For this exercise we computed the density and volume per atom of 8 crystals that contain tantalum with PBEsol, using VASP, and collected the results in the following table. The column with the mean atomic mass is derived from the formula and does not come from the calculations.

```
crystal,density (g/cm³),volume per atom (Å³),mean atomic mass (u)
HfTaNO3 (Pmm2),10.91,10.7,70.24
Ta4N3 (I4/mmm),15.65,11.6,109.40
TaAgO3 (R-3c),9.35,12.0,67.36
TaSi3 (I4/mmm),7.69,14.3,66.30
Ta4O (P4/mmm),16.21,15.2,147.96
TaRu (CsCl type),15.12,15.5,141.01
Ta2Tl (cubic Laves),15.54,20.2,188.76
TaSb (WC type),12.23,20.6,151.35
```

Of all the crystals here, TaSb has the largest volume per atom (20.6 Å³), while HfTaNO3 has the smallest (10.7 Å³). There is a general tendency in the table for the mean atomic mass to increase as the volume per atom increases. You can see an exception in TaSi3 and HfTaNO3: TaSi3 has the larger volume per atom of the two, 14.3 Å³ compared with 10.7 Å³, and still its mean atomic mass (66.30 u) is lower than that of HfTaNO3 (70.24 u). Averaged over the 3 crystals that contain oxygen, the volume per atom comes to 12.6 Å³, compared with 16.4 Å³ for the rest of the table.